**Computed maximum zone-centre phonon frequency without LO shift, minimum optical phonon frequency, volume per atom and bulk modulus for crystals that contain tungsten**

We calculated the maximum zone-centre phonon frequency without LO shift, minimum optical phonon frequency, volume per atom and bulk modulus of 16 crystals that contain tungsten with PBE, using the unnamed plane-wave code, and collected the results in the table.

\begin{tabular}{lrrrrr}
\hline
crystal & structure & max. phonon at Γ, no LO shift (cm⁻¹) & min. optical phonon at Γ (cm⁻¹) & volume per atom (Å³) & bulk modulus (GPa) \\
\hline
WSO6 & P4/mmm & 795.2 & -708.42 & 12.414 & 159.74 \\
IrWO4 & P2\_1/c & 715.2 & -151.86 & 11.299 & 241.65 \\
HfW3O8 & C2/m & 704.9 & -356.59 & 11.702 & 259.08 \\
HfVWC3 & P3m1 & 648.9 & 94.79 & 10.631 & 290.32 \\
TiWO4 & I-4m2 & 608.1 & 112.97 & 11.199 & 176.90 \\
TaW2MoN4 & P3m1 & 571.7 & 80.65 & 10.367 & 354.38 \\
TaWMoN3 & R3 & 540.3 & 154.00 & 10.481 & 351.45 \\
Li6WGeS8 & P-42m & 472.7 & 18.02 & 27.543 & 9.49 \\
V2W & cubic Laves & 447.2 & 144.67 & 14.269 & 233.26 \\
W2MoSi6 & Fmmm & 432.3 & 135.95 & 13.644 & 213.85 \\
W3Si4Ge2 & C2/m & 416.1 & 107.31 & 14.254 & 201.38 \\
Nb2V2WMo & C2/m & 386.6 & 144.89 & 16.340 & 211.09 \\
WMoSi2Ge2 & Cmmm & 379.6 & 153.92 & 14.517 & 188.28 \\
WMoSi2Ge2 & Cm & 358.5 & 129.34 & 14.501 & 187.16 \\
Hf2V2WMo & C2/m & 325.2 & 122.38 & 17.246 & 180.30 \\
HfPdWSi & Pmmm & 265.8 & 88.80 & 16.141 & 185.06 \\
\hline
\end{tabular}

Compare the volume per atom and maximum zone-centre phonon frequency without LO shift columns: a larger volume per atom tends to go with a lower maximum zone-centre phonon frequency without LO shift. TaW2MoN4 and WSO6 break the rule: WSO6 has a larger volume per atom (12.414 Å³ against 10.367 Å³) and still a higher maximum zone-centre phonon frequency without LO shift (795.2 cm⁻¹ against 571.7 cm⁻¹). Among these crystals, HfPdWSi has the lowest maximum zone-centre phonon frequency without LO shift (265.8 cm⁻¹) and WSO6 the highest (795.2 cm⁻¹). The 4 crystals that contain oxygen have a mean maximum zone-centre phonon frequency without LO shift of 705.9 cm⁻¹, the others one of 437.1 cm⁻¹. Read any negative frequency in the table as an imaginary frequency. It tells you the structure is not stable in this form.